**Calculated elastic constant C33, mean nearest-neighbour distance and elastic constant C13 for crystals of space group P4/nmm**

I ran r2SCAN calculations in the unnamed code for 12 crystals of space group P4/nmm. The table gives their elastic constant C33, mean nearest-neighbour distance and elastic constant C13.

```json
[
  {"crystal": "ThSbTe", "C33 (GPa)": 122.07, "mean nearest-neighbour distance (Å)": 3.2414, "C13 (GPa)": 48},
  {"crystal": "ZrAg", "C33 (GPa)": 154.38, "mean nearest-neighbour distance (Å)": 2.9076, "C13 (GPa)": 95},
  {"crystal": "TaNb", "C33 (GPa)": 266.45, "mean nearest-neighbour distance (Å)": 2.8570, "C13 (GPa)": 150},
  {"crystal": "BaClF", "C33 (GPa)": 65.37, "mean nearest-neighbour distance (Å)": 2.8429, "C13 (GPa)": 37},
  {"crystal": "NaMgAs", "C33 (GPa)": 68.85, "mean nearest-neighbour distance (Å)": 2.7740, "C13 (GPa)": 20},
  {"crystal": "TaPd", "C33 (GPa)": 294.07, "mean nearest-neighbour distance (Å)": 2.6950, "C13 (GPa)": 173},
  {"crystal": "NaMgP", "C33 (GPa)": 76.24, "mean nearest-neighbour distance (Å)": 2.6931, "C13 (GPa)": 23},
  {"crystal": "ThBrN", "C33 (GPa)": 13.99, "mean nearest-neighbour distance (Å)": 2.6765, "C13 (GPa)": 25},
  {"crystal": "LaClO", "C33 (GPa)": 92.85, "mean nearest-neighbour distance (Å)": 2.6523, "C13 (GPa)": 55},
  {"crystal": "MoSiAs", "C33 (GPa)": 285.56, "mean nearest-neighbour distance (Å)": 2.5595, "C13 (GPa)": 106},
  {"crystal": "KLaHfO4", "C33 (GPa)": 130.42, "mean nearest-neighbour distance (Å)": 2.1679, "C13 (GPa)": 77},
  {"crystal": "BaSrHfTiO6", "C33 (GPa)": 345.18, "mean nearest-neighbour distance (Å)": 2.1565, "C13 (GPa)": 93}
]
```

- I see no clear relation between mean nearest-neighbour distance and elastic constant C33 in this table.
- The mean nearest-neighbour distance ranges from 2.1565 Å for BaSrHfTiO6 to 3.2414 Å for ThSbTe.
- TaPd and ThBrN have nearly the same mean nearest-neighbour distance, 2.6950 Å and 2.6765 Å. Their elastic constant C33 differs clearly, 294.07 GPa against 13.99 GPa.